### Formation energy, elastic constant C13, transverse speed of sound and shear modulus across a set of crystals that contain cadmium

None of the values in this table are measured. The formation energy, elastic constant C13, transverse speed of sound and shear modulus of these 7 crystals that contain cadmium come from MACE-MPA-0 calculations carried out in MACE 0.3.16.

| crystal | structure | formation energy (eV/atom) | C13 (GPa) | transverse speed of sound (km/s) | shear modulus (GPa) |
|---|---|---|---|---|---|
| VCdN2 | R-3m | −0.258 | 137 | 2.511 | 45.54 |
| CdSnN2 | R3m | 0.332 | 82 | 2.381 | 37.48 |
| Mn2CdFe4Ge | R-3m | 0.170 | 82 | 2.162 | 39.16 |
| Mg2Cd4Se3S3 | P3m1 | −0.856 | 31 | 1.900 | 15.25 |
| Zn6CdTe5Se2 | R3m | −0.525 | 26 | 1.899 | 19.20 |
| MnCdTeSe | I-4m2 | −0.419 | 33 | 1.587 | 12.49 |
| Cd2PI | R-3m | −0.222 | 30 | 1.470 | 13.12 |

As a rule, the crystals with a higher transverse speed of sound also have a higher elastic constant C13, though the rule is not strict. The tendency does not hold everywhere. Take Mg2Cd4Se3S3 and MnCdTeSe: Mg2Cd4Se3S3 has the higher transverse speed of sound, 1.900 km/s against 1.587 km/s, but its elastic constant C13 of 31 GPa is lower than the 33 GPa of MnCdTeSe. It helps to group the crystals. Those that contain selenium, 3 in all, have a mean elastic constant C13 of 30 GPa, while the others come to 83 GPa.